This table contains 8 crystals of three elements. Their net spin moment per atom and degree of spin polarisation near the Fermi level were computed with RPBE in VASP. Before the present calculations, all structures had been relaxed using PBEsol.

| crystal | structure | net moment per atom (μB) | degree of spin polarisation (%) |
|---|---|---|---|
| FeCo6Pt | P4/mmm | 1.61 | 69.4 |
| FeNi6Pt | P4/mmm | 0.84 | 65.2 |
| LuMnRh2 | Heusler | 1.10 | 43.2 |
| FePd6Pt | P4/mmm | 0.65 | 26.9 |
| LuCoRh | Imma | 0.28 | 20.4 |
| TiMnRh2 | Heusler | 1.20 | 17.8 |
| MnRh2Ge | Heusler | 1.18 | 13.1 |
| MnRh2Sn | Heusler | 1.18 | 11.4 |

Values of net spin moment per atom extend from 0.28 μB, calculated for LuCoRh, up to 1.61 μB, calculated for FeCo6Pt. No consistent connection is found here between net spin moment per atom and degree of spin polarisation near the Fermi level.